For 14 oxygen vacancies in crystals that contain oxygen, the table gives the maximum shift of a host atom, defect formation energy and outward shift of the neighbours, all calculated in SevenNet at the SevenNet-0 level.

| crystal | crystal structure | defect | max. shift of a host atom (Å) | defect formation energy (eV) | mean outward shift of neighbours (Å) |
|---|---|---|---|---|---|
| PbTiO3 | P4mm | O vacancy (1-fold site), cell of 29 atoms | 0.79 | 4.85 | 0.79 |
| Zn6CdO7 | C2/m | O vacancy (site 2 of 4), cell of 41 atoms | 0.63 | 3.84 | -0.06 |
| Hf4Si2GeSnO16 | P-4m2 | O vacancy (site 3 of 4), cell of 23 atoms | 0.55 | 3.48 | -0.48 |
| Mg3HgO4 | Cmmm | O vacancy (next to 2 Hg and 4 Mg), cell of 31 atoms | 0.44 | 2.52 | -0.04 |
| Ba2TaBiO6 | I4/m | O vacancy (5-fold site), cell of 29 atoms | 0.40 | 4.98 | 0.09 |
| MgZn2Cd3O6 | P3m1 | O vacancy (site 3 of 6), cell of 35 atoms | 0.32 | 2.61 | -0.09 |
| Ta2O5 | Cmmm | O vacancy (site 1 of 3), −1% biaxial strain in the (001) plane, cell of 27 atoms | 0.31 | 0.93 | 0.07 |
| ZrTi3O8 | C222 | O vacancy (site 3 of 3), cell of 35 atoms | 0.28 | 4.43 | 0.22 |
| Na5ReO6 | C2/m | O vacancy (site 2 of 2), cell of 35 atoms | 0.26 | 3.97 | 0.26 |
| HfTiO4 | C2/m | O vacancy (site 2 of 4), cell of 35 atoms | 0.19 | 5.40 | 0.10 |
| Mg2ZnO3 | P-3m1 | O vacancy (next to 3 Mg and 3 Zn), cell of 23 atoms | 0.12 | 5.73 | -0.02 |
| ZrO2 | Pnma | O vacancy (2-fold site), cell of 23 atoms | 0.12 | 5.75 | 0.04 |
| LaAlO3 | R-3c | O vacancy, cell of 39 atoms | 0.11 | 7.14 | 0.09 |
| Ti6NO2 | P-31m | O vacancy, cell of 26 atoms | 0.06 | 5.39 | 0.06 |

Crystals with a higher defect formation energy tend to have a smaller maximum shift of a host atom. Not every pair fits. The defect formation energy of the O vacancy in PbTiO3 is higher than that of the O vacancy in Ta2O5 (4.85 eV against 0.93 eV), and still the maximum shift of a host atom of the O vacancy in PbTiO3 is larger (0.79 Å against 0.31 Å). A further case is the O vacancy in Ba2TaBiO6 compared with the O vacancy in Na5ReO6. With 4.98 eV against 3.97 eV, the defect formation energy of the O vacancy in Ba2TaBiO6 is higher, yet its maximum shift of a host atom is larger: 0.40 Å for the O vacancy in Ba2TaBiO6 and 0.26 Å for the O vacancy in Na5ReO6.

These are neutral defects, with energies given for exchange of atoms with the pure elements.